# Results for crystals of space group P-31m: elastic constant C13 and bulk modulus

The table below lists the elastic constant C13 and bulk modulus of 10 crystals of space group P-31m, which we calculate with MACE-MPA-0 in MACE 0.3.16.

| crystal | C13 (GPa) | bulk modulus (GPa) |
|---|---|---|
| HfW5N6 | 262.0 | 437.99 |
| Al5GaAg6O12 | 67.7 | 155.26 |
| ScAl5Ag6O12 | 63.0 | 150.90 |
| Ta2C | 216.1 | 295.62 |
| Mo2N | 247.2 | 290.48 |
| MnP2O6 | 63.0 | 159.19 |
| V6PN2 | 171.1 | 201.47 |
| Ni2Ir7 | 208.3 | 352.99 |
| Cr2N | 215.0 | 265.00 |
| HfNb5N6 | 250.2 | 362.18 |

The bulk modulus is highest for HfW5N6, at 437.99 GPa, and lowest for ScAl5Ag6O12, at 150.90 GPa. Crystals with a higher elastic constant C13 tend to have a higher bulk modulus as well, though the relation is not strict. Compared with Ni2Ir7, Mo2N has a higher elastic constant C13, 247.2 GPa against 208.3 GPa, but a bulk modulus that is lower, 290.48 GPa against 352.99 GPa. The 3 crystals that contain oxygen have a mean bulk modulus of 155.12 GPa, the others a mean of 315.10 GPa.